Crystals of three elements: shear modulus and maximum zone-centre phonon frequency without LO shift

The table contains 9 crystals of three elements together with their shear modulus and maximum zone-centre phonon frequency without LO shift, which were calculated with PET-OMAD-S in UPET 0.3.1.

| crystal | structure | shear modulus (GPa) | max. phonon at Γ, no LO shift (cm⁻¹) |
|---|---|---|---|
| Sc5InN6 | P2/m | 136 | 638.3 |
| Ti2MoN3 | I4/mmm | 119 | 586.7 |
| TiVGe4 | F222 | 92 | 330.7 |
| IrRuGe2 | Pmc2_1 | 83 | 279.8 |
| Ga4BAs5 | R3m | 42 | 619.1 |
| Zn6TeS5 | Cm | 31 | 334.2 |
| GaCdCu | Pmmm | 30 | 240.2 |
| In4As3P | I-42m | 27 | 304.1 |
| Cs2SnI6 | Fm-3m | 6 | 159.9 |

When the crystals were compared, those with a higher shear modulus mostly also had a higher maximum zone-centre phonon frequency without LO shift. The trend was broken by TiVGe4 and Ga4BAs5: although the shear modulus of TiVGe4 (92 GPa) was higher than that of Ga4BAs5 (42 GPa), its maximum zone-centre phonon frequency without LO shift (330.7 cm⁻¹) was lower than that of Ga4BAs5 (619.1 cm⁻¹).